# How crystals of space group Pmc2_1 that contain silicon compare in net spin moment per atom, formation energy and volume per atom

None of the numbers below were measured. The net spin moment per atom, formation energy and volume per atom of these 13 crystals of space group Pmc2_1 that contain silicon were calculated with PBE in VASP 6.6.1. Unlike the other properties, the mean atomic mass needs no calculation beyond simple arithmetic, since it comes straight from the formula.

| crystal | net moment per atom (μB) | formation energy (eV/atom) | mean atomic mass (u) | volume per atom (Å³) |
|---|---|---|---|---|
| Mn2Co2SiGe | 1.206 | -0.312 | 54.7 | 12.5 |
| Mn3NiSi2 | 0.974 | -0.323 | 46.6 | 11.5 |
| Mn2Ni2SiGe | 0.965 | -0.360 | 54.7 | 12.5 |
| Fe2Ni2SiP | 0.462 | -0.459 | 48.0 | 11.1 |
| VNiPt2Si2 | 0.304 | -0.557 | 92.7 | 14.2 |
| Co2MoSi3 | 0.121 | -0.387 | 49.7 | 12.9 |
| ZrMnSi | 0.000 | -0.697 | 58.1 | 15.6 |
| AlNi4Si3 | 0.000 | -0.496 | 43.3 | 12.4 |
| VPt2Si3 | 0.000 | -0.617 | 87.6 | 14.5 |
| VAuPtSi3 | 0.000 | -0.400 | 87.9 | 14.9 |
| CrPt2Si3 | 0.000 | -0.545 | 87.7 | 14.1 |
| NbCoPtSi3 | 0.000 | -0.506 | 71.9 | 14.6 |
| Ni2WSi3 | 0.000 | -0.398 | 64.2 | 13.1 |

Here formation energy and net spin moment per atom go hand in hand. Where the formation energy is higher, the net spin moment per atom is usually larger too. Compare VAuPtSi3 with VNiPt2Si2. VAuPtSi3 has a higher formation energy, -0.400 eV/atom against -0.557 eV/atom, and still its net spin moment per atom, at 0.000 μB, is smaller than that of VNiPt2Si2, at 0.304 μB.